## Formation energy and density of crystals that contain nitrogen

Calculations with PBEsol in VASP gave the formation energy and density of 10 crystals that contain nitrogen. The table below shows the results.

```
crystal     structure  formation energy (eV/atom)  density (g/cm³)
Sc6InN7          R-3m                     -1.7573             5.03
YScAl2N4         C2/m                     -1.5250             4.79
Hf6C5N          P-3m1                     -1.2193            13.11
YSc3Ga3N7         R3m                     -1.1806             5.80
HfV2CN2          P3m1                     -1.1268             9.22
TiWN           Pmn2_1                     -0.9798            11.48
AlRuN2           R-3m                     -0.3415             7.26
In6AsP2N3        P3m1                      0.0662             5.87
AlIn7Sb5N3       P3m1                      0.2089             5.92
InBN2           P-6m2                      0.9382             5.54
```

Among these crystals, the density is highest for Hf6C5N and lowest for YScAl2N4. The values are 13.11 g/cm³ and 4.79 g/cm³. No clear link between the density and the formation energy appears in these data. The density of YSc3Ga3N7 and In6AsP2N3 is nearly the same (5.80 g/cm³ and 5.87 g/cm³). Their formation energy values, -1.1806 eV/atom and 0.0662 eV/atom, are clearly apart. Averaged over the 3 crystals that contain scandium, the density is 5.21 g/cm³. Averaged over the others, it is 8.34 g/cm³.